Calculations with CHGNet 0.3.0 in the chgnet package gave the transverse speed of sound and elastic constant C12 of 10 crystals of space group Pm-3m. The table shows the results. The mean atomic mass comes from the chemical formula, not from the calculations.

```
crystal	transverse speed of sound (km/s)	C12 (GPa)	mean atomic mass (u)
Sr3BiAs	1.48	7	109.4
Sr3BiP	1.36	11	100.6
Ba3PbO	1.20	24	127.0
Sr3BiN	1.16	26	97.2
Ca3PbO	1.98	52	68.7
Mg3ZnO4	4.06	94	25.3
Mg3CuO4	3.90	111	25.1
NdRh3B	1.64	113	92.8
LaRh3B	1.41	125	91.7
HfRh3B	1.86	178	99.6
```

The lowest transverse speed of sound belongs to Sr3BiN (1.16 km/s). The highest belongs to Mg3ZnO4 (4.06 km/s). There is an inverse trend between the transverse speed of sound and the mean atomic mass. Crystals with a higher transverse speed of sound mostly show a lower mean atomic mass. An exception is Sr3BiAs. Its transverse speed of sound of 1.48 km/s is higher than the 1.16 km/s of Sr3BiN. Its mean atomic mass of 109.4 u is higher than the 97.2 u of Sr3BiN. The mean transverse speed of sound is 2.78 km/s for the 4 crystals that contain oxygen. It is 1.48 km/s for the remaining ones. The series Sr3BiN 1.16 km/s, Sr3BiP 1.36 km/s, Sr3BiAs 1.48 km/s changes one element down a group. Its transverse speed of sound goes up at each step.